Results for films with (100) faces: surface energy and mean nearest-neighbour distance

For 10 films with (100) faces, the surface energy and mean nearest-neighbour distance given here were obtained from calculations with rigid-ion Morse, performed in LAMMPS 22 Jul 2025.

```
crystal	crystal structure	film	surface energy (J/m²)	mean nearest-neighbour distance (Å)
MgSiO3(100)	C2/m	15.6 Å	1.23	1.76
MgGeO3(100)	C2/m	6.2 Å	0.68	1.79
GeO2(100)	rutile	15.6 Å	2.10	1.85
ZnGeO3(100)	Pnma	10.1 Å	1.68	1.86
ZrGeO4(100)	Cmmm	9.8 Å	2.33	1.91
SnSiO4(100)	Pmn2_1	4.4 Å	2.11	1.70
MgCoO2(100)	Pmn2_1	9.8 Å	1.24	1.95
MgCo3O4(100)	C2/m	14.3 Å	2.51	2.03
MgZn3O4(100)	Imm2	6.9 Å	1.14	1.98
ZrO2(100)	I4_1/amd	4.0 Å	1.91	2.05
```

Of all the entries, MgCo3O4(100) shows the highest surface energy (2.51 J/m²), while MgGeO3(100) shows the lowest surface energy (0.68 J/m²). No evident connection between the mean nearest-neighbour distance and the surface energy can be discerned in these data. A comparison of averages gives a mean surface energy of 1.36 J/m² for the 5 crystals that contain magnesium, against 2.03 J/m² for all other entries.